## Table of Debye temperature and elastic constant C11 for crystals that contain oxygen

For 9 crystals that contain oxygen, the table lists Debye temperature and elastic constant C11 as calculated at the PBEsol level in the unnamed code.

```
crystal	elastic Debye temperature (K)	C11 (GPa)
HfCdO3 (R3c)	414.2	313.4
KLiO (I4/mmm)	295.7	44.2
Ba2ZrTiO6 (P4/mmm)	569.2	319.4
Lu2MgHfO6 (R3)	415.5	282.9
GaPO4 (I-4)	333.6	56.8
Ca3HgO4 (P4/mmm)	448.4	201.5
NbWO4 (I-4m2)	539.6	751.8
YBi2ClO4 (P4/mmm)	297.2	177.4
Ba3Zr2HfO9 (P-3m1)	513.7	294.0
```

Where the Debye temperature is higher, the elastic constant C11 tends to be higher too. Ca3HgO4 and HfCdO3 go against this: Ca3HgO4 has the higher Debye temperature of the two (448.4 K against 414.2 K), yet its elastic constant C11 is lower (201.5 GPa against 313.4 GPa).